Table of band gaps for a set of crystals that contain indium

Calculations with LDA in Quantum ESPRESSO have now been completed for 10 crystals that contain indium, and the table presents the resulting band gaps. All calculations start from structures that had previously been relaxed with PBE. The mean atomic mass is included for reference. It is obtained from the formula and does not depend on the calculations.

| crystal | band gap (eV) | mean atomic mass (u) |
|---|---|---|
| GaInN2 (I-42d) | 0.340 | 53.1 |
| In2Si2O7 (C2/m) | 2.567 | 36.2 |
| In2AsP (P-4m2) | 0.000 | 83.9 |
| Sc3InN4 (Cmmm) | 0.702 | 38.2 |
| Y2Sc3InN6 (Cm) | 0.418 | 42.6 |
| Sr2In2O5 (Ima2) | 0.895 | 53.9 |
| ScAl2InO6 (R3) | 3.251 | 31.0 |
| In2SbN (P-4m2) | 0.000 | 91.4 |
| YInTe3 (Cc) | 0.515 | 117.3 |
| InCuAu (Cmcm) | 0.000 | 125.1 |

A higher mean atomic mass is, for the most part, accompanied by a smaller band gap. One departure from the trend concerns Sr2In2O5 and Y2Sc3InN6. With a mean atomic mass of 53.9 u, Sr2In2O5 lies above Y2Sc3InN6 at 42.6 u, but its band gap, 0.895 eV, is larger than that of Y2Sc3InN6, 0.418 eV. The 3 crystals that contain oxygen have a mean band gap of 2.238 eV, compared with 0.282 eV for the others.